## Crystals of space group Pnma that contain silicon compared by density and volume per atom

The table below lists the density and volume per atom of 17 crystals of space group Pnma that contain silicon, calculated with PET-MAD-S 1.6 in UPET. The mean atomic mass listed in the table follows from the formula of each crystal and does not depend on the calculations.

```
crystal	density (g/cm³)	volume per atom (Å³)	mean atomic mass (u)
Sr2Si	3.37	33.349	67.8
CaSi2	2.35	22.672	32.1
HfTaSi	12.31	17.422	129.2
HfSi	10.13	16.935	103.3
HfMoSi	10.17	16.465	100.8
ZrRuSi	7.59	16.081	73.5
Ba2SiO4	5.43	16.021	52.4
HfPtSi	13.89	16.003	133.9
MoSiGe	7.34	14.826	65.6
TiPtSi	10.14	14.800	90.3
TaIrSi	15.22	14.591	133.8
Ca2SiO4	2.98	13.717	24.6
NiSi	6.04	11.937	43.4
VCoSi	6.53	11.699	46.0
Al2SiO5	3.24	10.396	20.3
Mg2SiO4	3.23	10.325	20.1
MgSiO3	4.10	8.125	20.1
```

The density is highest for TaIrSi, where it reaches 15.22 g/cm³, and lowest for CaSi2, where it comes to 2.35 g/cm³. On the whole, crystals with a higher mean atomic mass also tend to have a higher density, although the trend is not without exceptions. Looking closely, CaSi2 and MgSiO3 do not fit the pattern. The mean atomic mass is 32.1 u for CaSi2 and 20.1 u for MgSiO3, while the density is 2.35 g/cm³ for CaSi2 and 4.10 g/cm³ for MgSiO3, so the density of CaSi2 is lower. Density is the mean atomic mass over the volume per atom, so the heavier atoms of CaSi2 are outweighed by the space they fill. Each takes up 22.672 Å³, against 8.125 Å³ in MgSiO3, and this is why CaSi2 is the less dense crystal. A further exception appears when we compare Sr2Si with NiSi. Although Sr2Si has a higher mean atomic mass than NiSi, 67.8 u as opposed to 43.4 u, its density is lower, at 3.37 g/cm³ compared with 6.04 g/cm³. The atoms of Sr2Si occupy more room than those of NiSi, at 33.349 Å³ per atom against 11.937 Å³. Because density equals mean atomic mass divided by volume per atom, this is why Sr2Si is less dense even though its atoms are heavier. The 4 crystals that contain hafnium have a mean density of 11.62 g/cm³, while the remaining ones average 5.97 g/cm³.